The volume per atom and density given here for 10 crystals of space group Pm-3n are calculated values, obtained with r2SCAN in the unnamed code. The column of mean atomic mass is taken from the formulae and does not depend on the calculations.

<table>
<tr><th>crystal</th><th>volume per atom (Å³)</th><th>mean atomic mass (u)</th><th>density (g/cm³)</th></tr>
<tr><td>Rh</td><td>14.20</td><td>102.91</td><td>12.04</td></tr>
<tr><td>Nb3Sn</td><td>18.66</td><td>99.36</td><td>8.84</td></tr>
<tr><td>Mo</td><td>15.86</td><td>95.95</td><td>10.04</td></tr>
<tr><td>Cd3O</td><td>18.15</td><td>88.31</td><td>8.08</td></tr>
<tr><td>As</td><td>19.42</td><td>74.92</td><td>6.41</td></tr>
<tr><td>BAs3</td><td>16.78</td><td>58.89</td><td>5.83</td></tr>
<tr><td>P</td><td>14.56</td><td>30.97</td><td>3.53</td></tr>
<tr><td>Al</td><td>16.31</td><td>26.98</td><td>2.75</td></tr>
<tr><td>Mg</td><td>23.07</td><td>24.30</td><td>1.75</td></tr>
<tr><td>C</td><td>7.41</td><td>12.01</td><td>2.69</td></tr>
</table>

Among the crystals listed, Mg has the largest volume per atom, at 23.07 Å³, and C the smallest, at 7.41 Å³. No consistent connection is found here between density and volume per atom. Density is obtained by dividing the mean atomic mass by the volume per atom. With the mass in u and the volume in Å³, the quotient is multiplied by 1.6605 to give g/cm³.